**Lattice parameter a, density and band gap of crystals with the cubic perovskite structure that contain fluorine**

For 7 crystals with the cubic perovskite structure that contain fluorine, the lattice parameter a, density and band gap were obtained from MS2 calculations in GPAW and are collected in the following table. The mean atomic mass was obtained from the formula and not from the calculations.

```
crystal  a (Å)  mean atomic mass (u)  density (g/cm³)  band gap (eV)
NaCaF3    4.41                    24             2.33           5.34
CsCaF3    4.54                    46             4.09           7.60
KCdF3     4.40                    42             4.06           3.29
KZnF3     4.06                    32             3.99           3.91
KMgF3     4.00                    24             3.13           7.76
BaLiF3    3.99                    40             5.28           7.00
KCaF3     4.44                    27             2.59           6.67
```

The band gap does not vary in any systematic way with the mean atomic mass for these crystals. Among the crystals considered, KMgF3 has the largest band gap, at 7.76 eV, while the smallest band gap, 3.29 eV, is obtained for KCdF3.